### A table of density of states near the Fermi level, lattice parameter a and density for crystals with the cubic Laves structure

We start with 7 crystals with the cubic Laves structure. Their density of states near the Fermi level, lattice parameter a and density were calculated with revTPSS in VASP, and the table shows the results. The column with the mean atomic mass follows from the formula alone, not from the calculations.

```
crystal  mean atomic mass (u)  DOS within 0.2 eV of the Fermi level (states/eV per atom)  a (Å)  density (g/cm³)
Au2Bi                     201                                                      0.229  7.953            15.92
Au2P                      142                                                      0.265  7.626            12.73
CaPd2                      84                                                      0.571  7.637             7.54
CaPt2                     143                                                      0.706  7.621            12.91
ZrCo2                      70                                                      1.225  6.814             8.78
HfCo2                      99                                                      1.335  6.767            12.71
NbCo2                      70                                                      1.559  6.670             9.44
```

Of all the crystals in the table, Au2Bi has the highest density, at 15.92 g/cm³, and CaPd2 the lowest density, at 7.54 g/cm³. A higher mean atomic mass and a higher density tend to go together in these crystals, even if not every crystal fits the pattern. Look at CaPd2 and NbCo2 to see that the rule is not strict: CaPd2 has a higher mean atomic mass (84 u against 70 u), but a lower density (7.54 g/cm³ against 9.44 g/cm³). CaPd2 has the heavier atoms, yet it is less dense than NbCo2. The reason lies in the volume: an atom in CaPd2 takes up 18.56 Å³, one in NbCo2 only 12.36 Å³. Since density is mean atomic mass over volume per atom, this difference in volume decides the comparison.